Minimum direct gaps of crystals that contain zinc

Using GLLB-SC in GPAW 26.7.0, minimum direct gaps were calculated for 18 crystals that contain zinc, and the table gives the results. The crystal structures were relaxed beforehand with another method, LDA. Mean atomic masses are taken from the formula and are not results of the calculations.

| crystal | mean atomic mass (u) | minimum direct gap (eV) |
|---|---|---|
| Sc2ZnSiO6 (I4/m) | 28 | 4.739 |
| MgZnO2 (P4/mmm) | 30 | 4.729 |
| ZnO (P4_2/mnm) | 41 | 2.403 |
| ZnGeN2 (Pna2_1) | 42 | 3.177 |
| Zn2GeSnO6 (R3) | 42 | 4.175 |
| Zn8SeS7 (P3m1) | 52 | 3.107 |
| Zn2CdS3 (P3m1) | 57 | 2.969 |
| MgZnSe2 (P6_3mc) | 62 | 3.096 |
| MgZnSe2 (P3m1) | 62 | 3.078 |
| MgZnSe2 (R3m) | 62 | 3.097 |
| Zn5CdHg2S8 (Pm) | 69 | 2.181 |
| ZnCdSeS (P3m1) | 72 | 2.417 |
| Cs2ZnS2 (Ibam) | 79 | 5.791 |
| ZnCdHgS3 (Imm2) | 79 | 1.746 |
| Zn2CdSe3 (P3m1) | 80 | 1.833 |
| ZnCd2Te2S (Imm2) | 96 | 1.502 |
| Zn2CdTe3 (P3m1) | 104 | 1.732 |
| Zn5HgTe6 (P3m1) | 108 | 1.292 |

In most cases, the minimum direct gap is smaller where the mean atomic mass is higher. Against the trend, the minimum direct gap of Cs2ZnS2 (5.791 eV) is larger than that of ZnO (2.403 eV), even though the mean atomic mass of Cs2ZnS2 is higher, 79 u against 41 u. A mean minimum direct gap of 1.509 eV belongs to the 3 crystals that contain tellurium. For the remaining crystals it is 3.236 eV.